Computed volume per atom and density for crystals that contain aluminium

With PET-OMat-S in UPET 0.3.1, the volume per atom and density were calculated for 10 crystals that contain aluminium, and the table collects the results. Unlike the other columns, the mean atomic mass is fixed by the formula alone.

| crystal | structure | volume per atom (Å³) | density (g/cm³) | mean atomic mass (u) |
|---|---|---|---|---|
| La6AlAs | P4/mmm | 29.65 | 6.5 | 116.92 |
| AlIn3As4 | Pmm2 | 27.94 | 5.0 | 83.89 |
| AlGa3Sb3P | Cm | 27.54 | 4.8 | 79.05 |
| TiAl2W | Pmmm | 15.71 | 7.6 | 71.42 |
| TiAl2Co2W | Imm2 | 13.33 | 8.4 | 67.26 |
| Al3Ga2InAs6 | P1 | 24.55 | 4.4 | 65.40 |
| Al5Ni2IrRu2 | P4mm | 13.01 | 8.3 | 64.67 |
| Al5Cu4Rh3 | Cmm2 | 13.96 | 6.9 | 58.15 |
| Al8Ni6CuPt | Pmmm | 12.52 | 6.9 | 51.66 |
| Li2AlGaGe2 | R3m | 18.25 | 3.9 | 42.64 |

As a tendency, crystals whose mean atomic mass is higher also have a larger volume per atom. The tendency does not hold for TiAl2Co2W and Li2AlGaGe2: the mean atomic mass of TiAl2Co2W is higher (67.26 u against 42.64 u), but its volume per atom, 13.33 Å³, is smaller than that of Li2AlGaGe2, 18.25 Å³.

Of the crystals listed, La6AlAs has the largest volume per atom, at 29.65 Å³, and Al8Ni6CuPt the smallest volume per atom, at 12.52 Å³. The mean atomic mass hardly separates Al3Ga2InAs6 from Al5Ni2IrRu2, at 65.40 u and 64.67 u, while the volume per atom does, at 24.55 Å³ and 13.01 Å³. Among the crystals, 3 contain arsenic. Their mean volume per atom is 27.38 Å³, that of the others 16.33 Å³.